# Surface energy and mean nearest-neighbour distance for a set of films that contain tantalum

This table contains surface energy and mean nearest-neighbour distance of 10 films that contain tantalum. The values come from PET-OMat-S calculations run in UPET.

```
crystal,crystal structure,film,surface energy (J/m²),mean nearest-neighbour distance (Å)
TaNi3(100),Pmmn,4.3 Å,2.252,2.4668
TiTaSi4(110),F222,8.3 Å,2.322,2.4878
TaNb2N3(10-10),P-62m,4.5 Å,2.232,2.0427
Ta2AsP(100),Imm2,5.1 Å,2.333,2.4881
Ta2W3(010),Fmmm,9.1 Å,2.847,2.7365
Hf2TaNbC4(010),C2/m,8.1 Å,3.138,2.1763
TaNb3(110),Fm-3m,9.4 Å,2.039,2.7748
TiTa(010),Cmmm,13.7 Å,1.810,2.7617
Ta2SeC(010),Imm2,9.7 Å,1.708,2.3031
Y4TaN5(110),I4,10.5 Å,1.413,2.2163
```

TaNb3(110) has the largest mean nearest-neighbour distance, at 2.7748 Å. TaNb2N3(10-10) has the smallest, at 2.0427 Å. Sorting the entries by surface energy does not produce any clear trend in mean nearest-neighbour distance.